**Crystals with the cubic Laves structure that contain cobalt: calculated lattice parameter a and density of states near the Fermi level**

Listed are 7 crystals with the cubic Laves structure that contain cobalt with their lattice parameter a and density of states near the Fermi level, as calculated by PBE in VASP.

| crystal | a (Å) | DOS within 0.2 eV of the Fermi level (states/eV per atom) |
|---|---|---|
| TaCo2 | 6.720 | 1.42 |
| LuCo2 | 7.074 | 1.14 |
| HfCo2 | 6.867 | 1.31 |
| ZrCo2 | 6.892 | 1.31 |
| NbCo2 | 6.718 | 1.65 |
| Co2Mo | 6.619 | 1.58 |
| ScCo2 | 6.890 | 1.13 |

At the ends of the range of the density of states near the Fermi level stand NbCo2 (1.65 states/eV per atom) and ScCo2 (1.13 states/eV per atom). On the whole, the lattice parameter a is smaller where the density of states near the Fermi level is higher, although the tendency is not strict. An exception is seen for LuCo2 and ScCo2: LuCo2 has the higher density of states near the Fermi level of the two (1.14 states/eV per atom against 1.13 states/eV per atom), yet its lattice parameter a is larger (7.074 Å against 6.890 Å).